**Calculated values of elastic constant C11, longitudinal speed of sound and shear modulus for crystals of three elements**

For 19 crystals of three elements, the following table gives the elastic constant C11, longitudinal speed of sound and shear modulus. These values come from calculations with HSE06, carried out in VASP.

| crystal | C11 (GPa) | longitudinal speed of sound (km/s) | shear modulus (GPa) |
|---|---|---|---|
| Rb2PtCl6 (Fm-3m) | 18.86 | 2.3 | 6.57 |
| K2PtCl6 (Fm-3m) | 21.45 | 2.6 | 7.34 |
| NaBeBi (P6_3/mmc) | 113.72 | 3.4 | 22.62 |
| GaCuSe2 (I-42d) | 90.03 | 4.4 | 31.09 |
| MgSnAs2 (I-42d) | 76.47 | 4.5 | 25.67 |
| NbRuBi (half-Heusler) | 272.85 | 4.8 | 60.02 |
| ZrSiSe4 (I4_1/amd) | 116.51 | 4.9 | 35.09 |
| ZrIrSb (half-Heusler) | 274.13 | 5.1 | 82.92 |
| Ga2SiS (I-42d) | 106.53 | 5.7 | 40.27 |
| LiMgAs (half-Heusler) | 102.15 | 5.9 | 39.93 |
| CdSiP2 (I-42d) | 129.19 | 6.0 | 43.64 |
| NbRuAs (half-Heusler) | 300.96 | 6.1 | 81.89 |
| ZrSiS4 (I4_1/amd) | 142.93 | 6.7 | 44.04 |
| SrSnO3 (cubic perovskite) | 318.37 | 6.9 | 99.75 |
| NbCoSi (half-Heusler) | 386.57 | 7.4 | 124.57 |
| KTaO3 (cubic perovskite) | 469.94 | 7.5 | 137.76 |
| LiTaO3 (cubic perovskite) | 501.39 | 7.6 | 116.19 |
| CaGeO3 (cubic perovskite) | 356.85 | 8.6 | 133.76 |
| ZrSiO4 (I4_1/amd) | 420.20 | 8.9 | 107.89 |

Of all the crystals in the table, ZrSiO4 has the highest longitudinal speed of sound, at 8.9 km/s, whereas Rb2PtCl6 has the lowest longitudinal speed of sound, at 2.3 km/s. Crystals with a higher shear modulus tend to have a higher longitudinal speed of sound as well, although this is a tendency rather than a strict rule.

A counterexample is provided by NbRuBi, whose shear modulus of 60.02 GPa is higher than the 39.93 GPa of LiMgAs, while its longitudinal speed of sound (4.8 km/s) is nevertheless lower than the 5.9 km/s of LiMgAs. A mean longitudinal speed of sound of 7.9 km/s is found for the 5 crystals that contain oxygen, against 5.0 km/s for all the rest.